Calculated values only: maximum atomic spin moment and mean nearest-neighbour distance of 18 crystals of three elements, obtained with the unnamed code at the LDA level.

```
crystal,max. spin moment of an atom (μB),mean nearest-neighbour distance (Å)
TiTaO4 (Cmmm),0.0,1.97
Fe2CuSe4 (spinel),0.5,2.31
YTiO3 (R3c),0.5,2.02
V3IrO8 (P2/m),0.6,1.88
TiAlO3 (R3c),0.7,1.88
Fe3Ni3Se8 (C2/m),0.7,2.33
CdNiO2 (P3m1),1.3,1.95
Fe3ReGe8 (C222),1.4,2.49
Co2Ni2Pd (I4mm),1.7,2.43
CrAuO2 (C2/m),2.1,1.98
KCoO2 (P4/nmm),2.2,2.01
FeCoNi (Imm2),2.3,2.40
MnNiGe (P6_3/mmc),2.3,2.37
CrPdPt2 (P4/mmm),2.5,2.70
Cr2Pd3Pt3 (Fmmm),2.5,2.69
FeCo2Si (Heusler),2.6,2.38
Fe3CoNi8 (P2/m),2.7,2.42
Fe3CoPt8 (P2/m),3.0,2.62
```

Of all entries, Fe3CoPt8 has the largest maximum atomic spin moment (3.0 μB) and TiTaO4 the smallest (0.0 μB). Broadly, where the mean nearest-neighbour distance is larger, the maximum atomic spin moment is larger too. Not every pair fits. Fe2CuSe4 has 2.31 Å for the mean nearest-neighbour distance and CdNiO2 has 1.95 Å, but the maximum atomic spin moment of Fe2CuSe4 (0.5 μB) is smaller than that of CdNiO2 (1.3 μB). Fe3ReGe8 is a further exception: its mean nearest-neighbour distance of 2.49 Å is larger than the 2.37 Å of MnNiGe, yet its maximum atomic spin moment, 1.4 μB, is smaller than that of MnNiGe (2.3 μB).